Band gap and lattice parameter c across crystals of space group P4_2/m

Below are 7 crystals of space group P4_2/m with their band gap and lattice parameter c, all computed at the r2SCAN level using VASP.

\begin{tabular}{lrr}
\hline
crystal & band gap (eV) & c (Å) \\
\hline
BaSrHfSnO6 & 4.91 & 8.2490 \\
Cu4Pd & 0.00 & 7.1866 \\
PdSe & 0.00 & 6.9602 \\
PtSe & 0.25 & 6.9498 \\
PdS & 0.15 & 6.6378 \\
PtS & 0.40 & 6.6197 \\
NiS & 0.00 & 6.2439 \\
\hline
\end{tabular}

Of all entries, BaSrHfSnO6 has the largest lattice parameter c, at 8.2490 Å, and NiS the smallest, at 6.2439 Å. In this table, lattice parameter c and band gap show no clear relation. Along the series NiS 6.2439 Å, PdS 6.6378 Å, PtS 6.6197 Å, the lattice parameter c goes up at some steps and down at others. The 3 crystals that contain sulfur have a mean lattice parameter c of 6.5005 Å, the others 7.3364 Å.